Crystals that contain germanium and their calculated density of states near the Fermi level, mean nearest-neighbour distance, density and Fermi velocity

VASP calculations at the PBE+D3(BJ) level were carried out for 6 crystals that contain germanium, and the resulting density of states near the Fermi level, mean nearest-neighbour distance, density and Fermi velocity are tabulated below.

```
crystal  structure  DOS within 0.2 eV of the Fermi level (states/eV per atom)  mean nearest-neighbour distance (Å)  density (g/cm³)  mean Fermi velocity (×10⁵ m/s)
ScInGeS       P3m1                                                       0.21                                2.592             4.49                            2.77
GePb2C        P3m1                                                       0.41                                2.449             8.14                            3.97
WGe2        I4/mmm                                                       0.28                                2.682            12.16                            4.67
VGeBC          R3m                                                       0.58                                1.954             5.29                            2.46
GeSe2    CdI2 type                                                       0.29                                2.574             5.74                            3.34
GeC      rock salt                                                       0.42                                2.173             6.85                            6.87
```

Of all entries, the mean nearest-neighbour distance is largest for WGe2 (2.682 Å) and smallest for VGeBC (1.954 Å). Crystals with a higher density of states near the Fermi level tend to have a smaller mean nearest-neighbour distance. Against this trend, the mean nearest-neighbour distance of WGe2 (2.682 Å) is larger than that of ScInGeS (2.592 Å), even though the density of states near the Fermi level of WGe2 (0.28 states/eV per atom) is higher than that of ScInGeS (0.21 states/eV per atom).